# Computed density of states near the Fermi level, Fermi velocity and mean nearest-neighbour distance for a set of crystals of two elements

Each row gives the calculated density of states near the Fermi level, Fermi velocity and mean nearest-neighbour distance for one of 14 crystals of two elements. The calculations used revPBE, run in ABINIT.

| crystal | DOS within 0.2 eV of the Fermi level (states/eV per atom) | mean Fermi velocity (×10⁵ m/s) | mean nearest-neighbour distance (Å) |
|---|---|---|---|
| CaSi2 (CdI2 type) | 0.174 | 6.230 | 2.63 |
| NbP (WC type) | 0.265 | 3.078 | 2.55 |
| BeAl (R-3m) | 0.285 | 12.915 | 2.52 |
| MgAu (CsCl type) | 0.286 | 12.949 | 2.89 |
| AlRh (CsCl type) | 0.294 | 5.415 | 2.61 |
| MgAg (CsCl type) | 0.295 | 12.534 | 2.92 |
| BeAl (CsCl type) | 0.335 | 13.857 | 2.53 |
| BeAl (WC type) | 0.395 | 11.503 | 2.57 |
| WN (WC type) | 0.530 | 6.862 | 2.21 |
| CaSi2 (P6/mmm) | 0.539 | 6.781 | 2.65 |
| GaP (rock salt) | 0.566 | 7.830 | 2.60 |
| TaMo (CsCl type) | 0.656 | 7.244 | 2.81 |
| LuMg3 (Cu3Au type) | 0.787 | 5.462 | 3.28 |
| NbP (zinc blende) | 1.116 | 2.854 | 2.43 |

Within this set, the density of states near the Fermi level does not follow the Fermi velocity in any recognizable way. For the 3 entries that contain beryllium, the mean Fermi velocity comes to 12.758 ×10⁵ m/s. For the rest it is 7.022 ×10⁵ m/s.

The Fermi velocity ranges from 2.854 ×10⁵ m/s for NbP (zinc blende) to 13.857 ×10⁵ m/s for BeAl (CsCl type). AlRh and LuMg3 are close in Fermi velocity, at 5.415 ×10⁵ m/s and 5.462 ×10⁵ m/s, yet well apart in density of states near the Fermi level, at 0.294 states/eV per atom and 0.787 states/eV per atom.